The table lists formation energy and mean nearest-neighbour distance for 19 crystals of space group P312, calculated with PBEsol in VASP. The mean atomic mass is not a calculated result. It follows from the formula.

| crystal | formation energy (eV/atom) | mean atomic mass (u) | mean nearest-neighbour distance (Å) |
|---|---|---|---|
| SiGeO4 | -2.26 | 27.45 | 1.65 |
| LiZnAlF6 | -3.02 | 23.70 | 1.86 |
| ScAlCu2O4 | -2.26 | 32.88 | 1.88 |
| ScInCu2O4 | -1.79 | 43.86 | 1.90 |
| CrInAsO6 | -1.40 | 37.53 | 1.91 |
| SrGeTeO6 | -1.93 | 42.65 | 1.99 |
| BaBiAsO6 | -1.65 | 57.47 | 1.99 |
| Ru6CN2 | 0.28 | 71.83 | 2.04 |
| Nb6CN2 | -0.95 | 66.38 | 2.15 |
| Ta6C2N | -0.78 | 124.86 | 2.16 |
| Li2FeP2Se6 | -0.42 | 55.05 | 2.34 |
| KNiS6I | 0.08 | 46.34 | 2.35 |
| Zr4Al2CN | -0.99 | 55.61 | 2.44 |
| KPtS6I | 0.05 | 61.49 | 2.46 |
| SrBiAsS6 | -0.30 | 62.65 | 2.46 |
| ZnSnPbCl6 | -1.03 | 67.11 | 2.55 |
| Al10NiW | -0.08 | 42.70 | 2.73 |
| NbAl10Mo | -0.23 | 38.22 | 2.75 |
| TiNbAl10 | -0.20 | 34.22 | 2.79 |

By and large, the crystals with the larger mean nearest-neighbour distance are also those with the higher formation energy. Against this tendency, the mean nearest-neighbour distance of ZnSnPbCl6 exceeds that of Ru6CN2 (2.55 Å against 2.04 Å), while its formation energy is lower: -1.03 eV/atom against 0.28 eV/atom.

A further exception is NbAl10Mo against KNiS6I: its mean nearest-neighbour distance is larger (2.75 Å against 2.35 Å), but its formation energy is lower (-0.23 eV/atom against 0.08 eV/atom). Of all entries, TiNbAl10 has the largest mean nearest-neighbour distance (2.79 Å) and SiGeO4 the smallest (1.65 Å).